## Calculated mean nearest-neighbour distance and density for crystals that contain selenium

For 18 crystals that contain selenium, the mean nearest-neighbour distance and density were calculated with Stillinger-Weber using LAMMPS. The results are collected in the following table. The mean atomic mass is obtained from the formula of each compound and is therefore not an outcome of the calculations.

```
crystal,structure,mean nearest-neighbour distance (Å),mean atomic mass (u),density (g/cm³)
Hg4Te3Se,Cm,2.717,158,8.14
CdHg4Se5,I-4m2,2.630,131,7.75
Cd3Hg3TeSe2S3,P31m,2.568,110,6.71
Cd3HgSe4,Cm,2.621,107,6.38
Zn2Hg2SeS3,Pm,2.422,88,6.37
Zn2CdHgSe4,Pm,2.495,95,6.26
Cd7HgTe2Se6,Amm2,2.645,107,6.10
Cd3HgSe2S2,Cm,2.558,95,5.99
CdSe,P6_222,2.721,96,5.96
Cd2TeSe,P6_3mc,2.668,108,5.83
Cd3TeSe2,P3m1,2.646,104,5.81
ZnCd3Se4,P2_1,2.538,90,5.65
ZnSe,P6_222,2.544,72,5.54
Zn5Cd5Se8S2,Cm,2.474,79,5.37
ZnCd3Se2S2,Cm,2.478,78,5.21
Zn3TeSeS,P3m1,2.455,72,5.06
ZnCd3SeS3,P1,2.459,72,4.95
ZnCd3SeS3,Pmm2,2.458,72,4.94
```

Crystals with a higher mean atomic mass tend to have a larger mean nearest-neighbour distance as well, although the relation is not strict. The trend does not hold for all pairs. The mean atomic mass of CdHg4Se5 is higher than that of CdSe (131 u against 96 u), but its mean nearest-neighbour distance is smaller (2.630 Å against 2.721 Å).